# Table of Poisson's ratio, elastic constant C11 and elastic constant C12 for crystals of space group P3m1

The Poisson's ratio, elastic constant C11 and elastic constant C12 listed here for 11 crystals of space group P3m1 are calculated values (r2SCAN, VASP). The mean atomic mass is taken from the formula, not computed.

| crystal | mean atomic mass (u) | Poisson's ratio | C11 (GPa) | C12 (GPa) |
|---|---|---|---|---|
| YGaN2 | 47 | 0.3619 | 199.98 | 87 |
| ScGa2N3 | 38 | 0.3291 | 299.79 | 116 |
| In3SbP2 | 88 | 0.2838 | 98.85 | 37 |
| Al2InSbAs2 | 73 | 0.2668 | 108.72 | 37 |
| AlGaBi2 | 129 | 0.2601 | 80.36 | 30 |
| Al3SbP2 | 44 | 0.2581 | 139.91 | 45 |
| ScAlInN3 | 38 | 0.2494 | 419.37 | 140 |
| Ga3SbAsP | 73 | 0.2385 | 128.03 | 40 |
| Si2Pb | 88 | 0.2384 | 112.36 | 36 |
| AlGa5As6 | 69 | 0.2352 | 144.60 | 43 |
| Ga3SbP2 | 65 | 0.2341 | 139.39 | 40 |

The elastic constant C12 is highest for ScAlInN3 (140 GPa) and lowest for AlGaBi2 (30 GPa). In this table, a higher elastic constant C12 usually comes with a higher elastic constant C11.

An exception: In3SbP2 has a higher elastic constant C12 than Si2Pb (37 GPa against 36 GPa), yet its elastic constant C11 is lower (98.85 GPa against 112.36 GPa). Crystals that contain nitrogen (3 in the table) average 114 GPa in elastic constant C12, while the others average 38 GPa. Going down the group in Al3SbP2 45 GPa, Ga3SbP2 40 GPa, In3SbP2 37 GPa, each substitution decreases the elastic constant C12.